**Oxygen vacancies: gap between filled and empty levels, outward shift of the neighbours and maximum shift of a host atom**

For 12 oxygen vacancies, the gap between filled and empty levels, outward shift of the neighbours and maximum shift of a host atom given here were calculated with PBE, using VASP 6.6.1.

| crystal | crystal structure | defect | gap between filled and empty levels (eV) | mean outward shift of neighbours (Å) | max. shift of a host atom (Å) |
|---|---|---|---|---|---|
| Mg3Zn2CdO6 | P3m1 | O vacancy (site 6 of 6), cell of 35 atoms | 0.35 | -0.112 | 0.162 |
| SiO2 | Pna2_1 | O vacancy (site 1 of 2), cell of 23 atoms | 5.48 | -0.305 | 0.686 |
| ZrTi2Pb3O9 | Pmm2 | O vacancy (site 6 of 6), cell of 29 atoms | 0.43 | 0.414 | 0.599 |
| NbAlO4 | Cmmm | O vacancy (next to 1 Al and 2 Nb), +2% biaxial strain in the (001) plane, cell of 23 atoms | 1.22 | 0.329 | 0.360 |
| HfTi2GeO8 | P2/m | O vacancy (next to 1 Hf and 2 Ti), cell of 23 atoms | 0.13 | 0.266 | 0.349 |
| Zn4CdO5 | R3m | O vacancy (site 2 of 5), cell of 29 atoms | 0.82 | -0.146 | 0.424 |
| ZnO | wurtzite | O vacancy, cell of 35 atoms | 1.58 | -0.185 | 0.222 |
| ZnBeO2 | I-42d | O vacancy, cell of 31 atoms | 1.79 | 0.280 | 0.328 |
| ZnIn4CdO8 | F-43m | O vacancy (next to 3 In and 1 Zn), cell of 27 atoms | 0.21 | 0.094 | 0.502 |
| Zn3AlGaO6 | R3m | O vacancy (site 6 of 6), cell of 32 atoms | 1.53 | -0.085 | 0.592 |
| Ta3NbO10 | Pm | O vacancy (site 3 of 10), cell of 27 atoms | 0.56 | 0.012 | 0.184 |
| Ba2HfTiO6 | P4mm | O vacancy (next to 1 Ti), cell of 29 atoms | 0.00 | 0.393 | 0.393 |

The maximum shift of a host atom does not appear to follow the gap between filled and empty levels in any systematic way for the crystals listed here. Of all entries, the maximum shift of a host atom is largest for the O vacancy in SiO2 and smallest for the O vacancy in Mg3Zn2CdO6, the values being 0.686 Å and 0.162 Å respectively.